Calculated band gaps for 9 crystals of three elements are tabulated here. Method: HSE06, program: VASP. Structures were relaxed beforehand with PBEsol. The atomic mass column is taken from the formula and was not calculated.

```
crystal  structure  mean atomic mass (u)  band gap (eV)
YAl2N3        Immm                 30.82            2.5
Al5AsP4        I-4                 33.37            2.2
Na2PdC2      P-3m1                 35.28            1.5
Ag3PO4       P-43n                 52.32            1.8
ZrHfO4      P2_1/c                 55.62            5.4
BaVS3     P6_3/mmc                 56.89            0.0
HfTiN2       P-6m2                 63.59            0.0
PbBrF       P4/nmm                102.03            3.5
Ba2PI         R-3m                108.13            1.9
```

No clear link between the band gap and the mean atomic mass is visible here.